### The maximum atomic spin moment and mean nearest-neighbour distance of crystals that contain zinc, as calculated

Below are the maximum atomic spin moment and mean nearest-neighbour distance of 14 crystals that contain zinc, all calculated with PBEsol in VASP.

```
crystal      structure  max. spin moment of an atom (μB)  mean nearest-neighbour distance (Å)
MgV2ZnO6          Amm2                               1.0                                 1.82
ZnCu2PbO4        P-3m1                               0.2                                 1.89
ZnNi2O4         I4_1/a                               0.7                                 1.93
ZnCuF4            Cmmm                               0.7                                 1.99
MnZnO2            P3m1                               4.3                                 1.99
MnZnO2           P-6m2                               4.4                                 2.05
ZnNi4O5           Immm                               1.4                                 2.05
Mn2ZnS4         spinel                               2.0                                 2.29
ZnCr2S4         spinel                               2.8                                 2.33
ZnCoTe2          P-4m2                               1.6                                 2.52
LaZn2Fe         P4/mmm                               2.3                                 2.68
MnZnSb2         P4/nmm                               3.0                                 2.73
Cs6ZnFeCl10      I-42m                               3.4                                 2.78
Eu2ZnCd         P4/mmm                               6.6                                 3.20
```

Broadly speaking, a crystal with a larger maximum atomic spin moment also has a larger mean nearest-neighbour distance, but the pattern is not strict. Against this, MnZnO2 (P3m1) has a larger maximum atomic spin moment than ZnCoTe2 (4.3 μB against 1.6 μB), while its mean nearest-neighbour distance is smaller: 1.99 Å against 2.52 Å. Eu2ZnCd has the largest maximum atomic spin moment in the table, at 6.6 μB, and ZnCu2PbO4 the smallest, at 0.2 μB.